## Minimum direct gaps for crystals that contain sulfur

For 15 crystals that contain sulfur, the minimum direct gaps were calculated with LDA (VWN) in FLEUR MaX-R8.1. The values are given below. The crystal structures had been relaxed beforehand with PBEsol. The mean atomic mass is not a calculated result. It follows from the formula.

\begin{tabular}{lrrr}
\hline
crystal & structure & minimum direct gap (eV) & mean atomic mass (u) \\
\hline
Pb3TeSeS & I4mm & 0.4 & 143 \\
CdPbTeS & P3m1 & 1.0 & 120 \\
Cd2HgS3 & P3m1 & 0.2 & 87 \\
MgPbSeS & R3m & 1.0 & 86 \\
Zn4Te2SeS & P-42m & 0.8 & 78 \\
NaBiS2 & I4\_1/amd & 0.9 & 74 \\
ZnCd2SeS2 & Imm2 & 0.9 & 72 \\
Zn5PbS6 & P3m1 & 1.1 & 61 \\
CdZnS2 & P3m1 & 1.2 & 60 \\
ZnIn2S4 & spinel & 1.2 & 60 \\
Zn2SeS & P-4m2 & 1.4 & 60 \\
Be2HgS3 & P3m1 & 1.0 & 52 \\
ZrS2 & P4\_2/nmc & 0.7 & 52 \\
NaInS2 & R-3m & 1.9 & 50 \\
ZnGaPS & R3m & 1.7 & 50 \\
\hline
\end{tabular}

Minimum direct gap: maximum for NaInS2 (1.9 eV), minimum for Cd2HgS3 (0.2 eV). Where the mean atomic mass is higher, the minimum direct gap is mostly smaller. CdPbTeS and ZrS2 run against this. CdPbTeS has the higher mean atomic mass (120 u against 52 u), but its minimum direct gap, 1.0 eV, is larger than the 0.7 eV of ZrS2. A clear difference in the minimum direct gap (0.2 eV against 1.0 eV) is found between Cd2HgS3 and MgPbSeS, despite almost equal mean atomic masses (87 u against 86 u).